Computed maximum zone-centre phonon frequency without LO shift, density and formation energy for crystals of space group Fm-3m

The table lists 12 crystals of space group Fm-3m. For each crystal it gives the maximum zone-centre phonon frequency without LO shift, density and formation energy. All values were calculated with PET-OMat-S in UPET.

| crystal | max. phonon at Γ, no LO shift (cm⁻¹) | density (g/cm³) | formation energy (eV/atom) |
|---|---|---|---|
| ZrC12 | 1014.6 | 4.15 | 2.1439 |
| Sr2NiWS6 | 431.1 | 4.84 | -0.8487 |
| Li7Mo | 392.2 | 1.67 | 0.3698 |
| Li6MnCl8 | 378.4 | 2.28 | -1.8317 |
| Cu7Rh | 265.2 | 9.31 | 0.0045 |
| NiCu3 | 250.0 | 8.98 | 0.0388 |
| Ni3Pd | 228.8 | 9.71 | 0.1149 |
| Ru3Si | 228.7 | 10.07 | 0.0531 |
| CrMoTe6 | 164.7 | 4.96 | 0.4372 |
| Hg6Mo | 135.7 | 13.42 | 0.2644 |
| Cu3Bi | 125.6 | 10.17 | 0.2928 |
| SnPb3 | 60.3 | 9.86 | 0.0391 |

The density mostly falls as the maximum zone-centre phonon frequency without LO shift grows. A few crystals may break this pattern. ZrC12 and Li7Mo go against this tendency. ZrC12 has the higher maximum zone-centre phonon frequency without LO shift, 1014.6 cm⁻¹ against 392.2 cm⁻¹. Yet its density is higher, 4.15 g/cm³ against 1.67 g/cm³. Of all crystals here, Hg6Mo has the highest density. Its value is 13.42 g/cm³. The lowest density is that of Li7Mo, at 1.67 g/cm³.